For this comparison I took 9 silver-doped crystals that contain oxygen and calculated their maximum atomic spin moment, gap between filled and empty levels and substitution energy with r2SCAN, using VASP.

| crystal | crystal structure | defect | max. spin moment of an atom (μB) | gap between filled and empty levels (eV) | substitution energy (eV) |
|---|---|---|---|---|---|
| LaAlO3 | R-3c | Ag-doped, cell of 40 atoms | 0.80 | 1.1 | 10.297 |
| SiO2 | C2/c | Ag-doped, cell of 24 atoms | 0.40 | 0.8 | 12.632 |
| MgScGaO4 | R3m | Ag-doped, cell of 28 atoms | 0.43 | 0.5 | 6.900 |
| MgMoO4 | C2/m | Ag-doped, cell of 24 atoms | 0.49 | 0.4 | 6.900 |
| HfPbO3 | R3c | Ag-doped, cell of 30 atoms | 0.19 | 0.3 | 3.326 |
| MgZn2O3 | P3m1 | Ag-doped, cell of 48 atoms | 0.29 | 0.0 | 4.186 |
| Zn2SiSnO6 | R3 | Ag-doped, cell of 40 atoms | 0.42 | 0.0 | 4.004 |
| Al2CdSO3 | R-3m | Ag-doped, cell of 28 atoms | 0.24 | 0.0 | 2.254 |
| Mg3Zn5O8 | Cm | Ag-doped, cell of 32 atoms | 0.31 | 0.0 | 4.210 |

Averaging the gap between filled and empty levels gives 0.0 eV for the 3 crystals that contain zinc and 0.5 eV for all the others. I see a general tendency for the gap between filled and empty levels to be larger when the substitution energy is higher. It is a tendency, not a law. Ag-doped Mg3Zn5O8 and Ag-doped HfPbO3 break the pattern. With 4.210 eV, Ag-doped Mg3Zn5O8 has the higher substitution energy (against 3.326 eV for Ag-doped HfPbO3), while its gap between filled and empty levels of 0.0 eV is smaller than the 0.3 eV of Ag-doped HfPbO3.